**Effective hole mass, Young's modulus and maximum zone-centre phonon frequency without LO shift computed for crystals that contain gallium**

Values of effective hole mass, Young's modulus and maximum zone-centre phonon frequency without LO shift for 12 crystals that contain gallium follow. They were calculated with PBE+D3(BJ) in the unnamed plane-wave code.

```json
[
  {"crystal": "Ga2In2TeSe3 (Cm)", "hole mass (mₑ)": 0.13, "Young's modulus (GPa)": 40.5, "max. phonon at Γ, no LO shift (cm⁻¹)": 275.70},
  {"crystal": "GaInSe2 (P6_3mc)", "hole mass (mₑ)": 0.14, "Young's modulus (GPa)": 40.7, "max. phonon at Γ, no LO shift (cm⁻¹)": 264.28},
  {"crystal": "GaIn3Se3S (Pm)", "hole mass (mₑ)": 0.16, "Young's modulus (GPa)": 41.1, "max. phonon at Γ, no LO shift (cm⁻¹)": 293.02},
  {"crystal": "Ga3InSe4 (P2_1/m)", "hole mass (mₑ)": 0.19, "Young's modulus (GPa)": 43.4, "max. phonon at Γ, no LO shift (cm⁻¹)": 290.15},
  {"crystal": "Ga2TeSe (P3m1)", "hole mass (mₑ)": 0.19, "Young's modulus (GPa)": 44.6, "max. phonon at Γ, no LO shift (cm⁻¹)": 288.09},
  {"crystal": "Ga3InSe4 (P3m1)", "hole mass (mₑ)": 0.19, "Young's modulus (GPa)": 45.6, "max. phonon at Γ, no LO shift (cm⁻¹)": 296.62},
  {"crystal": "Ga3InSe2S2 (P3m1)", "hole mass (mₑ)": 0.28, "Young's modulus (GPa)": 46.5, "max. phonon at Γ, no LO shift (cm⁻¹)": 320.34},
  {"crystal": "Al3Ga5Se8 (P3m1)", "hole mass (mₑ)": 0.31, "Young's modulus (GPa)": 47.2, "max. phonon at Γ, no LO shift (cm⁻¹)": 413.32},
  {"crystal": "Ga3InSeS3 (P3m1)", "hole mass (mₑ)": 0.34, "Young's modulus (GPa)": 47.7, "max. phonon at Γ, no LO shift (cm⁻¹)": 336.01},
  {"crystal": "Ga4TeSeS2 (P3m1)", "hole mass (mₑ)": 0.26, "Young's modulus (GPa)": 49.5, "max. phonon at Γ, no LO shift (cm⁻¹)": 318.18},
  {"crystal": "Ga3InS4 (P3m1)", "hole mass (mₑ)": 0.38, "Young's modulus (GPa)": 51.2, "max. phonon at Γ, no LO shift (cm⁻¹)": 344.97},
  {"crystal": "GaS (R-3m)", "hole mass (mₑ)": 0.39, "Young's modulus (GPa)": 53.3, "max. phonon at Γ, no LO shift (cm⁻¹)": 357.33}
]
```

Where the Young's modulus is higher, the effective hole mass is mostly larger as well. Compared with Al3Ga5Se8, Ga4TeSeS2 has the higher Young's modulus (49.5 GPa against 47.2 GPa), yet its effective hole mass of 0.26 mₑ is smaller than the 0.31 mₑ of Al3Ga5Se8. The 6 crystals that contain sulfur have a mean Young's modulus of 48.2 GPa, the others one of 43.7 GPa.